### Calculated distance to the site's neighbours and maximum gap near the Fermi level of point defects in crystals that contain boron

This table brings together the distance to the site's neighbours and maximum gap near the Fermi level of 12 point defects in crystals that contain boron. The numbers come from calculations with r2SCAN in VASP.

```
crystal    crystal structure                      defect  mean distance to neighbours (Å)  max. gap near the Fermi level (eV)
Al4BSbAs4                 Cm                    12.5% Zn                            2.438                                 0.4
GaBP2                  P-4m2                      10% Si                            2.237                                 0.6
Al3BAs2P2               P3m1  Si-doped, cell of 32 atoms                            2.262                                 0.7
B4SbAs3                   Cm                    16.7% Si                            2.041                                 0.8
Al2B3N5                  R3m  Pb-doped, cell of 40 atoms                            2.128                                 1.3
B6P                     R-3m  Se-doped, cell of 28 atoms                            1.966                                 1.3
B6P5N                     Cm                     6.67% S                            1.990                                 1.4
AlBPN                   P3m1  Si-doped, cell of 36 atoms                            1.778                                 1.5
Al3B5N8                   Cm  Ge-doped, cell of 32 atoms                            1.884                                 1.9
AlBO3                   R-3c                     16.7% P                            1.821                                 1.9
Mg3BN3              P6_3/mmc   F-doped, cell of 42 atoms                            1.973                                 1.9
Al3InB2N6                 P1                     5.56% O                            1.649                                 2.8
```

As a rule, though not without exceptions, a crystal with a larger maximum gap near the Fermi level in this table has a smaller distance to the site's neighbours. Compare Ge-doped Al3B5N8 with Si-doped AlBPN: the maximum gap near the Fermi level is larger for Ge-doped Al3B5N8 (1.9 eV against 1.5 eV), while the distance to the site's neighbours is larger (1.884 Å against 1.778 Å). Among these crystals, Al3InB2N6 with 5.56% O has the largest maximum gap near the Fermi level, at 2.8 eV, while Al4BSbAs4 with 12.5% Zn has the smallest maximum gap near the Fermi level, at 0.4 eV.